Films that contain silicon: calculated surface energy relative to the bulk and H2, electron affinity and ionisation energy

The table below lists the surface energy relative to the bulk and H2, electron affinity and ionisation energy of 11 films that contain silicon, as calculated with PBEsol in GPAW.

| crystal | crystal structure | film | surface energy against bulk and H2 (J/m²) | electron affinity (eV) | ionisation energy (eV) |
|---|---|---|---|---|---|
| SiC(11-20) | wurtzite | 7.7 Å, H-capped | 0.00 | 2.26 | 5.15 |
| Si3Ge(11-20) | P3m1 | 5.8 Å, H-capped | 0.22 | 3.06 | 5.13 |
| SiGe3Sn2(100) | Imm2 | 4.2 Å, H-capped | 0.34 | 3.68 | 4.78 |
| Si2Sn(101) | I4_1/amd | 4.0 Å, H-capped | 0.22 | 3.55 | 4.71 |
| Si3Sn(100) | Pmn2_1 | 8.1 Å, H-capped | 0.20 | 3.60 | 4.66 |
| SiGe2(100) | C2/m | 5.9 Å, H-capped | 0.27 | 3.14 | 4.56 |
| SiGe4Sn(010) | Imm2 | 6.2 Å, H-capped | 0.34 | 3.52 | 4.47 |
| SiSn(010) | Amm2 | 16.9 Å, H-capped | 0.36 | 3.73 | 4.43 |
| SiGe3(100) | C2/m | 19.5 Å, H-capped | 0.32 | 3.85 | 4.40 |
| Si5Sn(010) | Imm2 | 11.9 Å, H-capped | 0.19 | 3.77 | 4.28 |
| SiGe(100) | Iba2 | 10.2 Å, H-capped | 0.24 | 4.00 | 4.09 |

- A tendency is apparent: where the electron affinity is larger, the ionisation energy is usually lower.
- One exception is SiGe3Sn2(100), compared with SiGe2(100). Although the electron affinity of SiGe3Sn2(100) is larger (3.68 eV against 3.14 eV), its ionisation energy (4.78 eV) is higher than that of SiGe2(100) (4.56 eV).
- Of the crystals in the table, SiC(11-20) has the highest ionisation energy, at 5.15 eV, and SiGe(100) has the lowest, at 4.09 eV.